The effective electron masses of crystals that contain aluminium from calculation

Calculations with SCAN in VASP gave the effective electron masses for 9 crystals that contain aluminium, which are tabulated below. Structural relaxation had been performed beforehand with PBEsol. Values of the mean atomic mass were taken from the formula of each crystal rather than from the calculations.

```
crystal,structure,electron mass (mₑ),mean atomic mass (u)
AlGaO3,Cm,0.33,28.94
ScAlO3,Cm,0.88,23.99
AlGa3In2P6,Cm,0.18,54.30
SrAl2SnO6,R32,0.31,35.63
AlGaSe3,Cm,0.17,66.72
AlGaS3,Cm,0.56,38.58
AlGa2InO6,R3,0.26,37.72
AlGaIn2S6,P-6m2,0.15,51.87
SrHfAl2O6,R32,0.69,41.61
```

The data showed a general tendency for the effective electron mass to be smaller where the mean atomic mass was higher. The tendency did not hold for SrHfAl2O6 compared with SrAl2SnO6: with a higher mean atomic mass (41.61 u against 35.63 u), SrHfAl2O6 had a larger effective electron mass, 0.69 mₑ against 0.31 mₑ. Of the crystals listed, ScAlO3 had the largest effective electron mass (0.88 mₑ) and AlGaIn2S6 the smallest (0.15 mₑ). The effective electron mass did not vary monotonically down the group in the series AlGaO3 0.33 mₑ, AlGaS3 0.56 mₑ, AlGaSe3 0.17 mₑ. The 6 crystals that contain gallium had a mean effective electron mass of 0.28 mₑ, compared with 0.63 mₑ for the others.